Distance to the site's neighbours and change in volume per atom of point defects in crystals that contain titanium

Below are 8 point defects in crystals that contain titanium with their distance to the site's neighbours and change in volume per atom. The values come from PET-MAD-S 1.6 calculations run in UPET.

| crystal | crystal structure | defect | mean distance to neighbours (Å) | change in volume (%) |
|---|---|---|---|---|
| HfTi2CN2 | Immm | 25% Bi | 2.41 | 11.4 |
| Zr2Hf2TiN5 | R3m | Pb-doped, cell of 40 atoms | 2.43 | 2.2 |
| TiIrO4 | Cmmm | In-doped, cell of 24 atoms | 2.13 | 1.9 |
| HfTi3Si8 | Amm2 | 4.17% In | 2.86 | 1.7 |
| Na2TiCuS4 | P-6m2 | Nb-doped, cell of 32 atoms | 2.35 | 0.6 |
| TiNbC2 | R-3m | V-doped, cell of 28 atoms | 2.14 | -0.8 |
| Hf4TiC2N3 | R3m | Ta-doped, cell of 30 atoms | 2.27 | -0.9 |
| Mg3Zr2Ti2Cd | I4mm | 25% Ta | 3.06 | -1.9 |

Among these crystals, HfTi2CN2 with 25% Bi has the largest change in volume per atom (11.4 %) and Mg3Zr2Ti2Cd with 25% Ta the smallest change in volume per atom (-1.9 %). No clear trend links the changes in volume per atom to the distances to the site's neighbours in these data. The 3 crystals that contain nitrogen have a mean change in volume per atom of 4.2 %. For the others, the mean is 0.3 %.